**Calculated band gap and effective electron mass of crystals of four elements**

We calculated the band gap and effective electron mass of 9 crystals of four elements with LDA, using CP2K 2026.2, and collected the results in the table below. The crystal structures were relaxed beforehand with r2SCAN.

```
crystal             band gap (eV)  electron mass (mₑ)
ScH3C3O6 (R3m)              3.461                 1.2
Zn2Cd3Sn3O8 (C2)            0.808                 1.0
ScGe3H3O6 (R3m)             1.909                 0.8
ZrSnSe2S2 (P-4)             0.957                 0.7
LaYAl2O6 (Pmma)             3.781                 0.6
LaAl2BiO6 (P4/nbm)          2.731                 0.6
YScGa4N6 (Cm)               2.616                 0.5
Al2GaInN4 (P-6m2)           1.322                 0.2
Al4GaInAs6 (C222)           1.070                 0.1
```

By effective electron mass, ScH3C3O6 comes out on top with 1.2 mₑ and Al4GaInAs6 at the bottom with 0.1 mₑ. The effective electron mass and the band gap show no clear relation in this table. Expect LDA band gaps to be on the small side compared with measured values.